# Outward shift of the neighbours, defect formation energy and maximum gap near the Fermi level of point defects in crystals that contain phosphorus

The 6 point defects in crystals that contain phosphorus in the following table were each treated with PBEsol in Quantum ESPRESSO, and the table shows the calculated outward shift of the neighbours, defect formation energy and maximum gap near the Fermi level.

| crystal | crystal structure | defect | mean outward shift of neighbours (Å) | defect formation energy (eV) | max. gap near the Fermi level (eV) |
|---|---|---|---|---|---|
| Ca4SbPO | I4mm | O vacancy, cell of 34 atoms | 0.052 | 6.55 | 0.765 |
| CsP2H5O8 | P-1 | O vacancy (site 7 of 8), cell of 31 atoms | -1.096 | 3.69 | 5.523 |
| GaInP2 | R3m | Ga vacancy, cell of 27 atoms | -0.659 | 3.08 | 0.433 |
| Li4Zn4As3P | P-43m | Li-on-Zn antisite, cell of 24 atoms | 0.017 | -0.15 | 0.933 |
| AlIn3As2P2 | Pm | Al-on-In antisite (site 3 of 3), cell of 32 atoms | -0.139 | -0.54 | 0.531 |
| B2PN | R3m | N-on-P antisite, cell of 52 atoms | -0.249 | -2.16 | 0.422 |

At the top of the range for outward shift of the neighbours is the O vacancy in Ca4SbPO, with 0.052 Å. At the bottom is the O vacancy in CsP2H5O8, with -1.096 Å. For this set of crystals, the defect formation energy neither rises nor falls consistently with the outward shift of the neighbours.

Each defect is neutral, and its energy is calculated with the pure elements as the source or sink of atoms.